## Calculated maximum gap near the Fermi level and substitution energy for boron-doped crystals that contain germanium

The table below gives the maximum gap near the Fermi level and substitution energy of 7 boron-doped crystals that contain germanium, as calculated with PBE in VASP.

| crystal | crystal structure | defect | max. gap near the Fermi level (eV) | substitution energy (eV) |
|---|---|---|---|---|
| Si3GeO8 | P-4 | B-doped, cell of 24 atoms | 4.3 | 4.017 |
| Si5GeC6 | P3m1 | B-doped, cell of 48 atoms | 1.3 | 1.592 |
| Si3Ge5 | P3m1 | B-doped, cell of 32 atoms | 0.3 | 0.953 |
| SiGe | Cm | B-doped, cell of 24 atoms | 0.4 | 0.938 |
| Si2Ge | Cm | B-doped, cell of 24 atoms | 0.3 | 0.670 |
| ZnGeO3 | R-3 | B-doped, cell of 40 atoms | 1.9 | 0.529 |
| GeC7 | P-43m | B-doped, cell of 64 atoms | 2.5 | -4.352 |

Of all crystals listed, B-doped Si3GeO8 has the highest substitution energy, at 4.017 eV, and B-doped GeC7 the lowest, at -4.352 eV. Within this table, the maximum gap near the Fermi level gives no clear indication of the substitution energy.

Only neutral defects were considered, and their energies were obtained for atoms exchanged with the pure elements.